### Work function and mean nearest-neighbour distance of sheets that contain niobium

This entry collects calculated values of the work function and mean nearest-neighbour distance for 9 sheets that contain niobium. All calculations were carried out in GPAW at the PBE level.

| crystal | work function (eV) | mean nearest-neighbour distance (Å) |
|---|---|---|
| TaNb2Te6 | 4.654 | 2.7872 |
| TaNb2Se6 | 4.961 | 2.5870 |
| TaNb2O6 | 5.287 | 2.0096 |
| TaNb2S6 | 5.393 | 2.4583 |
| NbFeS4 | 5.541 | 2.3367 |
| NbWSe2S2 | 5.560 | 2.4736 |
| Nb2MoSnS8 | 5.917 | 2.4619 |
| TaNbW2S8 | 5.928 | 2.4341 |
| Hf3NbS8 | 6.006 | 2.5240 |

Of all entries, the mean nearest-neighbour distance is largest for TaNb2Te6 and smallest for TaNb2O6, the values being 2.7872 Å and 2.0096 Å respectively. Comparing the work function with the mean nearest-neighbour distance across the table reveals no evident trend.